## Single layers: effective hole mass and mean nearest-neighbour distance

Calculated effective hole mass and mean nearest-neighbour distance for 11 single layers. Method optB88-vdW, program CP2K.

```
crystal   hole mass (mₑ)  mean nearest-neighbour distance (Å)
PtO2                2.69                               2.0572
GaTe                1.94                               2.5873
PdTe2               1.32                               2.6669
WMoO4               0.80                               2.0290
Bi5SbTe9            0.53                               3.1242
PtSnSe4             0.47                               2.5878
Sn3Se4S2            0.45                               2.6934
AlCuTe2             0.41                               2.6985
ZrHfS4              0.26                               2.5450
ZrSeS               0.21                               2.6217
HfSeS               0.19                               2.5867
```

Effective hole mass versus mean nearest-neighbour distance: no discernible pattern. Range of effective hole mass: from 0.19 mₑ for HfSeS to 2.69 mₑ for PtO2.